What follows is a table of 8 crystals that contain cadmium with their bulk modulus, density, volume per atom and Young's modulus, each value calculated with PET-OMat-S in UPET.

| crystal | structure | bulk modulus (GPa) | density (g/cm³) | volume per atom (Å³) | Young's modulus (GPa) |
|---|---|---|---|---|---|
| Nb2ZnCdO7 | C2 | 77 | 4.7 | 15.2 | 55.7 |
| ZnCdW2Se8 | P2 | 46 | 7.0 | 23.1 | 50.3 |
| Cd3CoSeS3 | Amm2 | 52 | 4.8 | 24.8 | 54.0 |
| Zn2Cd3Se2S3 | Cm | 54 | 4.8 | 25.0 | 56.1 |
| ZnBe2CdTe4 | Cm | 47 | 5.4 | 27.4 | 63.2 |
| MgZnCd2Te4 | I-4 | 36 | 5.0 | 34.1 | 39.0 |
| RbCdBr3 | cubic perovskite | 25 | 4.2 | 34.8 | 26.9 |
| CdHg5Te6 | Pm | 34 | 7.0 | 37.0 | 41.0 |

The Young's modulus and the bulk modulus broadly go together here, so that a higher Young's modulus usually comes with a higher bulk modulus. ZnBe2CdTe4 and Nb2ZnCdO7 go against the trend. With a Young's modulus of 63.2 GPa, ZnBe2CdTe4 lies above Nb2ZnCdO7 at 55.7 GPa, while its bulk modulus is lower, at 47 GPa against 77 GPa. Among the crystals that contain zinc, of which there are 5, the mean Young's modulus comes to 52.9 GPa. The other crystals have a mean of 40.6 GPa.